# Calculated minimum direct gaps for crystals with the wurtzite structure

I calculated the minimum direct gaps of 13 crystals with the wurtzite structure with PBE0. The program used was PySCF 2.15.1. The results are collected in the table. The structures used here come from an earlier relaxation with PBE. The mean atomic mass is not a calculated result. It follows directly from the chemical formula.

```
crystal  minimum direct gap (eV)  mean atomic mass (u)
AlN                          6.3                    20
SiC                          5.9                    20
AlP                          3.9                    29
GaN                          3.5                    42
CuI                          2.7                    95
ZnSe                         2.7                    72
CdS                          2.6                    72
AlSb                         2.2                    74
CuBr                         2.1                    72
CdTe                         2.0                   120
CdSe                         1.9                    96
SiGe                         1.6                    50
GeSn                         0.3                    96
```

AlN has a minimum direct gap of 6.3 eV. This is the largest minimum direct gap in the table. GeSn has the smallest minimum direct gap, at 0.3 eV. In most cases, a larger minimum direct gap goes with a lower mean atomic mass. The trend does not hold for CuI and SiGe. CuI has a minimum direct gap of 2.7 eV, while SiGe has 1.6 eV. However, CuI has a mean atomic mass of 95 u, which is higher than the 50 u of SiGe. One element changes down its group in the series CdS 2.6 eV, CdSe 1.9 eV, CdTe 2.0 eV. The minimum direct gap neither increases nor decreases all the way.